A table of band gap, surface energy and density of states near the Fermi level for films that contain selenium

The table below lists the band gap, surface energy and density of states near the Fermi level of 7 films that contain selenium, all calculated with PBEsol in VASP.

```
crystal         crystal structure    film  band gap (eV)  surface energy (J/m²)  DOS within 0.2 eV of the Fermi level (states/eV per atom)
CuSe2(010)                   Pnnm  15.3 Å            0.0                   0.28                                                       0.52
Bi2TeSe(11-20)               R-3m   9.4 Å            0.0                   0.34                                                       0.54
ScBSe3(100)                 I-4m2   7.2 Å            0.0                   0.38                                                       0.14
NaNiSe2(001)                 C2/c   7.3 Å            0.0                   0.52                                                       0.70
TlNi2Se2(100)              I4/mmm   7.6 Å            0.0                   0.54                                                       1.07
VCrSe2(10-10)               P-3m1   6.3 Å            0.0                   0.56                                                       0.85
V2SeS(100)                   Pmmn   6.4 Å            0.0                   1.12                                                       1.14
```

- A higher surface energy mostly goes with a higher density of states near the Fermi level here, although the trend is not strict.
- Not all crystals follow this pattern. The surface energy is higher for ScBSe3(100) (0.38 J/m²) than for CuSe2(010) (0.28 J/m²), whereas the density of states near the Fermi level of ScBSe3(100) (0.14 states/eV per atom) is lower than that of CuSe2(010) (0.52 states/eV per atom).
- Looking down the surface energy column, the largest value belongs to V2SeS(100) (1.12 J/m²) and the smallest to CuSe2(010) (0.28 J/m²).